The table covers 9 point defects in crystals that contain selenium. For each one it lists the maximum atomic spin moment and gap between filled and empty levels, as calculated in SIESTA with PBE.

```
crystal     crystal structure                                                                         defect  max. spin moment of an atom (μB)  gap between filled and empty levels (eV)
TiGeSn2Se8                P-4                                                     Ga-doped, cell of 24 atoms                             0.179                                     0.000
BiSbSe3                     –                                                                14.3% Mn, sheet                             3.948                                     0.000
Cd2TeSe                  P3m1  Cd-on-Te antisite, +1.5% biaxial strain in the (0001) plane, cell of 36 atoms                             0.000                                     0.000
MoSeS                       –                                                                 12.5% P, sheet                             0.341                                     0.129
GaInSeS                     –                                              As-doped, sheet, cell of 36 atoms                             0.437                                     0.177
MnZn4Se5                  R3m                                                                       6.67% Br                             4.301                                     0.227
GeSe2                   I-42d                                                      P-doped, cell of 24 atoms                             0.662                                     0.460
MnZn5Se6                 Pmm2                                                     Te-doped, cell of 24 atoms                             4.623                                     0.529
MnSe                     R-3m                                                   Se vacancy, cell of 27 atoms                             4.408                                     0.600
```

It helps to group the crystals. Those that contain manganese, 3 in all, have a mean gap between filled and empty levels of 0.452 eV, while the others come to 0.128 eV. On the whole, maximum atomic spin moment and gap between filled and empty levels move in the same direction here. Crystals with a larger maximum atomic spin moment mostly show a larger gap between filled and empty levels. A counterexample is BiSbSe3 with 14.3% Mn, which has a larger maximum atomic spin moment than MoSeS with 12.5% P (3.948 μB against 0.341 μB) and still a gap between filled and empty levels that is smaller (0.000 eV against 0.129 eV).